**Volume per atom and density of crystals of space group P2/m**

In this exercise we look at 12 crystals of space group P2/m. Their volume per atom and density were calculated with AM05, using SIESTA, and are listed in the table. Mean atomic masses come straight from the formula, not from the calculations.

| crystal | volume per atom (Å³) | mean atomic mass (u) | density (g/cm³) |
|---|---|---|---|
| Bi4P4TeS5 | 24.85 | 89.1 | 6.0 |
| ZrHfW2O8 | 11.94 | 63.8 | 8.9 |
| ZnCdAu2 | 16.72 | 142.9 | 14.2 |
| Zr4CN3 | 12.09 | 52.4 | 7.2 |
| PdPtSe4 | 20.53 | 102.9 | 8.3 |
| TaPt2WTe8 | 26.51 | 148.0 | 9.3 |
| Mn3NiF8 | 12.14 | 31.3 | 4.3 |
| Zr4SiN3 | 13.77 | 54.4 | 6.6 |
| Bi2P2Te2S | 26.04 | 109.6 | 7.0 |
| LiAgF | 13.22 | 44.6 | 5.6 |
| HfW2MoO8 | 11.44 | 64.2 | 9.3 |
| Mn3CuF8 | 12.23 | 31.7 | 4.3 |

In most cases, a crystal with a higher mean atomic mass also has a larger volume per atom. Against this tendency, HfW2MoO8 has a higher mean atomic mass than LiAgF (64.2 u against 44.6 u) and still a smaller volume per atom (11.44 Å³ against 13.22 Å³). The volume per atom ranges from 11.44 Å³ for HfW2MoO8 to 26.51 Å³ for TaPt2WTe8. The 3 crystals that contain tellurium have a mean volume per atom of 25.80 Å³. For the others, the mean is 13.79 Å³.